Calculations with PBEsol+D3(BJ) in GPAW 26.7.0 provide the volume per atom, minimum direct gap and lattice parameter c of the 7 crystals of space group I-42d gathered in the table below. The mean atomic mass is listed alongside the calculated values, although it follows simply from the composition given by the formula.

| crystal | volume per atom (Å³) | mean atomic mass (u) | minimum direct gap (eV) | c (Å) |
|---|---|---|---|---|
| InAlN2 | 12.5 | 42.5 | 1.438 | 9.1597 |
| MgSiAs2 | 22.7 | 50.6 | 0.951 | 10.4282 |
| AgGaS2 | 20.6 | 60.4 | 0.917 | 10.4503 |
| ZnSnP2 | 21.7 | 61.5 | 0.947 | 11.1751 |
| AlAgSe2 | 23.4 | 73.2 | 1.153 | 10.9003 |
| AlAgTe2 | 28.8 | 97.5 | 1.238 | 11.9631 |
| AlAuTe2 | 28.5 | 119.8 | 0.431 | 12.0939 |

A tendency can be seen between the two properties, in that a larger lattice parameter c usually comes with a higher mean atomic mass. A departure from this tendency is seen for ZnSnP2 and AlAgSe2. Of the two, ZnSnP2 has the larger lattice parameter c, 11.1751 Å compared with 10.9003 Å, whereas its mean atomic mass, 61.5 u, is lower than the 73.2 u of AlAgSe2.